**Comparison of crystals that contain antimony by formation energy, volume per atom and minimum direct gap**

The formation energy, volume per atom and minimum direct gap of 9 crystals that contain antimony follow, all computed in GPAW with r2SCAN. Some of these crystals exist only on paper. Whether each can be made lies outside what these calculations show.

```
crystal,formation energy (eV/atom),volume per atom (Å³),minimum direct gap (eV)
InBSbAs (P3m1),0.13,22.977,0.223
AlGa2SbP2 (I-4m2),-0.44,23.047,0.924
Ga3SbAs2 (I-4m2),-0.35,24.771,0.502
Al3SbAs2 (I-4m2),-0.48,24.970,1.636
AlGa2BSb4 (Cm),-0.02,25.936,0.333
AlGa4Sb5 (Imm2),-0.25,28.836,0.708
AlGa2Sb3 (Cm),-0.25,28.932,0.662
Cs2AuSbCl6 (Fm-3m),-1.39,30.623,1.673
Ba2AgSb (Heusler),-0.85,36.367,0.817
```

- Across the table, formation energies and minimum direct gaps mostly move in opposite directions.
- Compare AlGa4Sb5 with Ga3SbAs2: the formation energy of AlGa4Sb5 is higher at -0.25 eV/atom (against -0.35 eV/atom), but its minimum direct gap of 0.708 eV is larger than the 0.502 eV of Ga3SbAs2.
- Of all entries, Cs2AuSbCl6 shows the lowest formation energy, -1.39 eV/atom, and InBSbAs the highest formation energy, 0.13 eV/atom.